# Volume per atom and Young's modulus for a set of crystals of four elements

For 17 crystals of four elements, the table shows the volume per atom and Young's modulus. These were obtained from SevenNet-l3i5 calculations in SevenNet 0.13.0.

| crystal | structure | volume per atom (Å³) | Young's modulus (GPa) |
|---|---|---|---|
| Ca6SiSnO2 | P4/mmm | 21.894 | 88 |
| MgZnCd2Te4 | P3m1 | 34.290 | 34 |
| CsLiTa2O6 | Fm-3m | 13.338 | 268 |
| Co2CuAg2Ir7 | Pm | 14.128 | 146 |
| ZrHfSiC | R3m | 16.024 | 207 |
| SiGeSn2O8 | Cmm2 | 10.650 | 284 |
| AlGa4InAs6 | P3m1 | 24.758 | 71 |
| SrCaCu2S4 | P4/mmm | 20.458 | 60 |
| TaNb2VP4 | Cm | 15.506 | 244 |
| In2AuPtGe2 | R-3m | 22.212 | 29 |
| TaNbSiC | R3m | 14.083 | 212 |
| ZnCu2GeTe4 | Ama2 | 28.327 | 38 |
| Lu2CdSiO6 | R-3 | 11.889 | 147 |
| YScIn2N4 | I4/mmm | 13.163 | 227 |
| BaTaNO2 | P4/mmm | 14.180 | 281 |
| Ta3Nb3HgSn | R3 | 18.893 | 109 |
| ZnCd2Se2S | I-4m2 | 26.528 | 45 |

- The volume per atom and the Young's modulus tend to move in opposite directions. Where the volume per atom is larger, the Young's modulus is mostly lower.
- Compare BaTaNO2 with Lu2CdSiO6. The volume per atom is larger for BaTaNO2 (14.180 Å³) than for Lu2CdSiO6 (11.889 Å³). Still, the Young's modulus of BaTaNO2 is higher, at 281 GPa against 147 GPa.
- At the top of the range in Young's modulus stands SiGeSn2O8, with 284 GPa. At the bottom stands In2AuPtGe2, with 29 GPa.
- Co2CuAg2Ir7 and BaTaNO2 are close in volume per atom (14.128 Å³, 14.180 Å³). They differ clearly in Young's modulus (146 GPa, 281 GPa).
- Among the crystals, 3 contain zinc. Their mean Young's modulus is 39 GPa, against 170 GPa for the rest.

Not every crystal here has been made. Calculations of this kind cannot tell whether it can be. Some are known only on paper.